We calculated the volume per atom and density for 7 crystals with the cubic perovskite structure and collected the results in the table below. The method was PBE, and the program was VASP. Unlike the other columns, the mean atomic mass needed no calculation. We worked it out from the formula.

```
crystal  mean atomic mass (u)  volume per atom (Å³)  density (g/cm³)
SrGaI3                 107.61                  41.0              4.4
NaSnBr3                 76.28                  39.9              3.2
MgAuI3                 120.40                  36.4              5.5
TlHgBr3                128.94                  35.3              6.1
SrSnSe3                 88.65                  30.3              4.9
HoPdAs3                 99.22                  23.7              6.9
NbAuOs3                172.11                  21.1             13.6
```

The largest volume per atom in the table belonged to SrGaI3, with 41.0 Å³, and the smallest to NbAuOs3, with 21.1 Å³. Next we compared the volume per atom with the density. Crystals with a larger volume per atom mostly had a lower density, though not in every case. Not all crystals followed this. Compared with NaSnBr3, SrGaI3 had a larger volume per atom, 41.0 Å³ against 39.9 Å³, and still a higher density, 4.4 g/cm³ against 3.2 g/cm³. The atoms of SrGaI3 weighed 107.61 u on average, while those of NaSnBr3 weighed 76.28 u. This difference in mass was why SrGaI3 was the denser crystal, even with its larger volume per atom, because density is the mean atomic mass over the volume per atom.